In the following table, 7 crystals of space group P-4m2 that contain bismuth are compared by their band gaps, as calculated with PBE in Quantum ESPRESSO. For the relaxation of the structures, which was done first, PBEsol was used. As a quantity determined by the formula, the mean atomic mass is not among the calculated results.

```
crystal     band gap (eV)  mean atomic mass (u)
Zr2InBiTe2          0.000                   127
Ca2HfMnBi4          0.000                   144
Bi2SeCl2O           0.847                    97
Bi2TeCl2O           0.358                   105
Zr2Co2BiSb          1.021                   105
InBiSb2             0.000                   142
Bi2SCl2O            1.222                    89
```

Crystals with a higher mean atomic mass generally have a smaller band gap. Compared with Bi2SeCl2O, Zr2Co2BiSb has a higher mean atomic mass (105 u versus 97 u) but a larger band gap (1.021 eV versus 0.847 eV), contrary to the general pattern. The 3 crystals that contain chlorine have a mean band gap of 0.809 eV, compared with 0.255 eV for the rest.